## Calculated minimum optical phonon frequency, shear modulus and maximum zone-centre phonon frequency without LO shift of crystals of space group R-3m that contain gold

This brief covers 9 crystals of space group R-3m that contain gold. Their minimum optical phonon frequency, shear modulus and maximum zone-centre phonon frequency without LO shift, as listed in the table, were calculated with PET-MAD-S 1.6 in UPET.

| crystal | min. optical phonon at Γ (cm⁻¹) | shear modulus (GPa) | max. phonon at Γ, no LO shift (cm⁻¹) |
|---|---|---|---|
| CuAu6 | 22.8 | 23.8 | 203.31 |
| LiAu4 | 24.9 | 23.2 | 407.96 |
| Zn2Au3 | 28.8 | 16.2 | 200.26 |
| CdAu4 | 30.7 | 14.3 | 142.94 |
| Ag3Au2 | 32.2 | 27.5 | 152.75 |
| CuAuSn | 32.9 | 18.2 | 191.71 |
| Ba2AuClO2 | 39.5 | 13.2 | 606.66 |
| In4AuIr | 43.3 | 21.4 | 152.31 |
| AlGaAu | 46.5 | 27.2 | 261.11 |

Comparing minimum optical phonon frequency with shear modulus across the table reveals no clear trend.